### Crystals that contain gallium, minimum direct gap and formation energy

The table lists minimum direct gap and formation energy for 11 crystals that contain gallium, all computed with PBEsol in Quantum ESPRESSO.

```
crystal      structure  minimum direct gap (eV)  formation energy (eV/atom)
Ga3In2As3P2       Imm2                      0.3                       -0.26
Ga2CuPS2         I-4m2                      0.4                       -0.53
Al2GaSb3          P3m1                      0.5                       -0.12
Ga4As3P             Pc                      0.7                       -0.33
ScGaIn4N6           Cm                      0.9                       -0.41
AlGaSe3             Cm                      0.9                       -0.61
Al2Ga5As4P3        R3m                      1.0                       -0.39
Al3Ga2As3P2       Imm2                      1.3                       -0.42
ScGaIn2N4          R3m                      1.3                       -0.47
AlGaInN3        Cmc2_1                      1.4                       -0.68
LiHf2GaO6         Pmm2                      1.9                       -2.54
```

Where the minimum direct gap is larger, the formation energy is mostly lower. An exception: Al2Ga5As4P3 has a larger minimum direct gap than Ga2CuPS2 (1.0 eV, 0.4 eV), and still its formation energy is higher (-0.39 eV/atom, -0.53 eV/atom). The highest formation energy belongs to Al2GaSb3 (-0.12 eV/atom) and the lowest to LiHf2GaO6 (-2.54 eV/atom).